Table of density of states near the Fermi level and volume per atom for crystals that contain iridium

Here are 8 crystals that contain iridium. The columns show density of states near the Fermi level and volume per atom. These are calculated values. The method is optB88-vdW, and the program is SIESTA. The mean atomic mass comes straight from the chemical formula. It is not part of the calculations.

| crystal | DOS within 0.2 eV of the Fermi level (states/eV per atom) | mean atomic mass (u) | volume per atom (Å³) |
|---|---|---|---|
| AlNiIrRu (R3m) | 1.195 | 94.74 | 13.7 |
| IrRu2 (C2/c) | 0.853 | 131.45 | 14.1 |
| K2IrF6 (P-3m1) | 0.741 | 42.71 | 14.2 |
| IrGe (Pnma) | 0.574 | 132.43 | 16.3 |
| LaScIr4 (F-43m) | 0.606 | 158.79 | 18.2 |
| Zr2Ir (I4/mcm) | 1.232 | 124.89 | 20.3 |
| LaIr3Pb2 (P6/mmm) | 0.560 | 188.33 | 22.0 |
| IrPb (P6/mmm) | 0.461 | 199.71 | 22.5 |

Among these crystals, IrPb has the largest volume per atom. AlNiIrRu has the smallest one. The volume per atom and the mean atomic mass tend to rise together. A larger volume per atom usually comes with a higher mean atomic mass. Some crystals may not follow. Zr2Ir and IrGe break this trend. Zr2Ir has the larger volume per atom of the two, 20.3 Å³ against 16.3 Å³. Yet its mean atomic mass is lower: 124.89 u against 132.43 u. The volume per atom of IrRu2 is 14.1 Å³. The volume per atom of K2IrF6 is 14.2 Å³, nearly the same. The mean atomic mass is 131.45 u for IrRu2 and 42.71 u for K2IrF6.